# Table of elastic constant C11, Young's modulus and band gap for crystals that contain germanium

This table contains calculated elastic constant C11, Young's modulus and band gap for 6 crystals that contain germanium. Method: WC. Program: GPAW 26.7.0.

| crystal | structure | C11 (GPa) | Young's modulus (GPa) | band gap (eV) |
|---|---|---|---|---|
| SiGe | zinc blende | 137.8 | 137.4 | 0.470 |
| SrGe2PbO6 | Fm-3m | 313.2 | 301.0 | 0.000 |
| TaGe | rock salt | 401.5 | 172.0 | 0.000 |
| BaGe2PbO6 | Fm-3m | 284.0 | 287.3 | 0.000 |
| HfNiGe | half-Heusler | 271.5 | 224.5 | 0.598 |
| Si3Ge | P-4m2 | 174.5 | 144.3 | 0.246 |

A larger band gap mostly goes with a lower elastic constant C11 in this set. An exception is HfNiGe: its band gap is larger than that of SiGe (0.598 eV against 0.470 eV), but its elastic constant C11 is higher (271.5 GPa against 137.8 GPa).